**Values of substitution energy and change in volume per atom across phosphorus-doped crystals**

We ran PET-OMAD-S calculations in UPET 0.3.1 on 10 phosphorus-doped crystals and collected their substitution energy and change in volume per atom in the table below.

```
crystal	crystal structure	defect	substitution energy (eV)	change in volume (%)
Si5C	P3m1	P-doped, cell of 24 atoms	-1.659	4.72
Si5Ge3C2	R3m	P-doped, cell of 30 atoms	-1.484	3.71
Ta2WMoC4	Amm2	P-doped, cell of 24 atoms	-0.037	3.33
TaSiC2	R3m	P-doped, cell of 28 atoms	-0.199	3.14
NbC	I4/mmm	P-doped, +1.6% biaxial strain in the (001) plane, cell of 32 atoms	0.601	1.46
Si9C	I-4m2	P-doped, cell of 50 atoms	0.065	0.24
Si3Ge2	R-3m	P-doped, cell of 30 atoms	0.425	-0.08
AlB2Sb2As	P3m1	P-doped, cell of 24 atoms	-0.588	-1.08
Pb3Se2S	I4/mmm	P-doped, cell of 30 atoms	1.355	-1.10
Cu3SbSe4	Pmn2_1	P-doped, cell of 32 atoms	0.525	-1.11
```

Where the substitution energy is higher, the change in volume per atom is usually smaller. Take P-doped NbC (substitution energy 0.601 eV, change in volume per atom 1.46 %) and P-doped AlB2Sb2As (substitution energy -0.588 eV, change in volume per atom -1.08 %). The first has the higher substitution energy, but its change in volume per atom is larger, which goes against the trend. Of all the entries, P-doped Si5C has the largest change in volume per atom, at 4.72 %, and P-doped Cu3SbSe4 has the smallest, at -1.11 %. The defects are neutral, and their energies are for atoms exchanged with the pure elements.